## Table of effective hole mass and lattice parameter a: crystals with the wurtzite structure

For 6 crystals with the wurtzite structure, effective hole mass and lattice parameter a were calculated with PBE+D3(BJ) in SIESTA, and the table gives the results.

| crystal | hole mass (mₑ) | a (Å) |
|---|---|---|
| GaN | 0.433 | 3.21 |
| MgTe | 0.468 | 4.57 |
| ZnO | 0.491 | 3.27 |
| MgSe | 0.511 | 4.23 |
| AlN | 0.619 | 3.11 |
| MgS | 0.669 | 4.05 |

The table shows no clear tendency connecting lattice parameter a with effective hole mass. In the series MgS 4.05 Å, MgSe 4.23 Å, MgTe 4.57 Å, one element moves down its group and the lattice parameter a rises each time. The largest lattice parameter a is that of MgTe, at 4.57 Å, and the smallest is that of AlN, at 3.11 Å.